Below are 10 films that contain oxygen. For each, the table gives minimum direct gap and electron affinity, calculated with r2SCAN+rVV10 in VASP 6.6.1. The geometry was not relaxed here. That step used PBEsol beforehand.

| crystal | crystal structure | film | minimum direct gap (eV) | electron affinity (eV) |
|---|---|---|---|---|
| Bi2O3(001) | P-42_1c | 5.5 Å | 2.904 | 3.903 |
| Al2Ge2O7(001) | C2/c | 4.6 Å | 3.937 | 3.032 |
| SiO2(100) | rutile | 10.5 Å | 5.462 | 3.638 |
| Cd2As2O7(110) | C2/m | 16.4 Å | 2.709 | 5.145 |
| Zr3Hf3Se4O8(001) | – | 8 Å, Se at the surface | 1.893 | 4.904 |
| LuNbO4(001) | P2/c | 10.4 Å | 3.775 | 3.815 |
| LaTaO4(001) | P2_1/c | 11.5 Å | 4.377 | 1.575 |
| Al2CO(11-20) | P-6m2 | 3.5 Å | 2.788 | 3.212 |
| SrZrO3(001) | Pnma | 5.8 Å | 3.873 | 1.752 |
| SrCaO2(11-20) | P-6m2 | 8.5 Å | 1.276 | 1.206 |

Minimum direct gap spans from 1.276 eV for SrCaO2(11-20) to 5.462 eV for SiO2(100). So SiO2(100) has the largest minimum direct gap and SrCaO2(11-20) the smallest minimum direct gap. No clear link between minimum direct gap and electron affinity appears here.